**Table of band gaps for crystals of space group P-43m that contain germanium**

For 8 crystals of space group P-43m that contain germanium, the band gaps were calculated with HSE06 in VASP 6.6.1 and are given below. The crystal structures had been relaxed beforehand with r2SCAN. The column for mean atomic mass is derived from the formula alone.

\begin{tabular}{lrr}
\hline
crystal & mean atomic mass (u) & band gap (eV) \\
\hline
Si7Ge & 34 & 1.0 \\
Ge3P4 & 49 & 0.8 \\
Si5Ge3 & 45 & 1.1 \\
Si3Ge5 & 56 & 1.0 \\
TaSi3Ge4 & 69 & 0.0 \\
SiGe7 & 67 & 0.9 \\
Sc4Au4Ge3Sn & 109 & 0.5 \\
SiGe3C4 & 37 & 2.5 \\
\hline
\end{tabular}

- A larger band gap mostly goes with a lower mean atomic mass.
- Si5Ge3 and Si7Ge do not follow this: Si5Ge3 has the larger band gap (1.1 eV against 1.0 eV), but its mean atomic mass is higher (45 u against 34 u).
- In the table, TaSi3Ge4 has the smallest band gap, 0.0 eV, and SiGe3C4 the largest, 2.5 eV.